Crystals of four elements compared by Poisson's ratio, Debye temperature and mean nearest-neighbour distance

Using SevenNet-l3i5 in SevenNet, Poisson's ratio, Debye temperature and mean nearest-neighbour distance were calculated for 8 crystals of four elements, and the table gives the results.

```
crystal              Poisson's ratio  elastic Debye temperature (K)  mean nearest-neighbour distance (Å)
W3GeSn2O15 (Cm)                0.346                          383.8                                 1.93
Cu2Pt2Te3S (I4/mmm)            0.373                          216.0                                 2.67
ZrHf3Zn4O12 (R3)               0.295                          439.5                                 2.01
ZrCrAgSe4 (P2/m)               0.370                          174.7                                 2.65
HfTi2NbO8 (Cm)                 0.382                          405.0                                 1.93
Co2Ni2CuPd3 (Pmm2)             0.345                          346.8                                 2.54
Hf2SiSnO8 (P-1)                0.286                          541.1                                 1.92
MgZn2Cd3Te6 (P31m)             0.340                          166.2                                 2.76
```

As a rule, a higher Debye temperature goes with a smaller mean nearest-neighbour distance in this table. ZrHf3Zn4O12 runs against this: its Debye temperature is higher than that of W3GeSn2O15 (439.5 K against 383.8 K), yet its mean nearest-neighbour distance, 2.01 Å, is larger than the 1.93 Å of W3GeSn2O15. A mean Debye temperature of 442.4 K belongs to the 4 crystals that contain oxygen. For the remaining crystals it is 225.9 K. At the top of the range, Hf2SiSnO8 reaches a Debye temperature of 541.1 K. At the bottom stands MgZn2Cd3Te6 with 166.2 K.

Not all of these crystals are known to exist outside calculations. Results of this kind do not show which ones can be made.